## The formation energy, mean nearest-neighbour distance and density of crystals of three elements

Calculated with optB88-vdW in SIESTA 5.4.2, the formation energy, mean nearest-neighbour distance and density of 12 crystals of three elements are set out below. Unlike the other values, the mean atomic mass is fixed by the formula and was not calculated.

```
crystal          structure  formation energy (eV/atom)  mean nearest-neighbour distance (Å)  density (g/cm³)  mean atomic mass (u)
TiTaIr2             P4/mmm                       -0.78                               2.7073           16.341                 153.3
In4Au3Sn              P4mm                       -0.06                               3.0718           10.245                 146.1
Hg7Se3S4               R3m                       -0.35                               2.6273            7.362                 126.4
PdPtGe2             Pmn2_1                       -0.39                               2.5355           10.816                 111.7
InAuO                 Pma2                       -0.38                               2.1372            8.786                 109.3
GaBiO3    cubic perovskite                       -1.55                               2.1191            9.048                  65.3
Zn2SeS              P6_3mc                       -0.83                               2.4016            4.527                  60.4
AlCu6Ge               Pmm2                       -0.08                               2.5932            7.875                  60.1
NiRu3Si8             Pm-3m                       -0.20                               2.3898            5.323                  48.9
ZrTiS6                  Pm                       -1.39                               2.3333            3.408                  41.4
CaZnO2            I4_1/amd                       -2.63                               2.1158            4.773                  34.4
ZnSiO3                 R-3                       -2.38                               1.8343            5.056                  28.3
```

Where the mean nearest-neighbour distance is larger, the formation energy is generally higher too. Compare TiTaIr2 with NiRu3Si8: the mean nearest-neighbour distance is 2.7073 Å for TiTaIr2 and 2.3898 Å for NiRu3Si8, so larger for TiTaIr2, whereas the formation energy of TiTaIr2, -0.78 eV/atom, is lower than that of NiRu3Si8, -0.20 eV/atom. The highest formation energy in the table belongs to In4Au3Sn, at -0.06 eV/atom, and the lowest to CaZnO2, at -2.63 eV/atom.